Each row gives net spin moment per atom, ionisation energy and energy above the bulk for one of 6 sheets that contain iodine. The numbers were calculated with rev-vdW-DF2, using VASP.

| crystal | form | net moment per atom (μB) | ionisation energy (eV) | energy above the bulk (J/m²) |
|---|---|---|---|---|
| NiPbI4 | single layer | 0.3 | 5.87 | 0.2 |
| MnI2 | single layer | 1.7 | 5.52 | 0.2 |
| Na2ReI6 | 2 layers | 0.3 | 6.02 | 0.2 |
| TiMnI6 | single layer | 0.6 | 5.66 | 0.2 |
| LiAgReI6 | single layer | 0.3 | 5.80 | 0.2 |
| NiI2 | 2 layers | 0.7 | 5.27 | 0.3 |

On the whole, the net spin moment per atom is smaller in crystals whose ionisation energy is higher. MnI2 breaks the pattern when set beside NiI2. Its ionisation energy is higher (5.52 eV against 5.27 eV). Its net spin moment per atom, however, is larger (1.7 μB against 0.7 μB).